**Calculated lattice parameter a and static permittivity of crystals of space group P6_3mc that contain nitrogen**

Here we collect 7 crystals of space group P6_3mc that contain nitrogen and their lattice parameter a and static permittivity. Every value was calculated with r2SCAN, using the unnamed plane-wave code.

```
crystal   a (Å)  static relative permittivity
Al2GaN3  3.1310                             9
H4NF     4.4319                             4
Al2BN3   2.9497                            11
ScAl2N3  3.2326                            10
CuSeCN   4.0160                             5
Al2InN3  3.2379                            10
CuCSN    3.7890                             5
```

In terms of static permittivity, H4NF sits at the low end with 4 and Al2BN3 at the high end with 11. There is a rough trend that the static permittivity is lower where the lattice parameter a is larger. Al2InN3 and Al2GaN3 do not follow this. The lattice parameter a of Al2InN3 is larger (3.2379 Å versus 3.1310 Å), but its static permittivity of 10 is higher than the 9 of Al2GaN3. Averaged over the 4 crystals that contain aluminium, the static permittivity is 10. For the rest it is 5.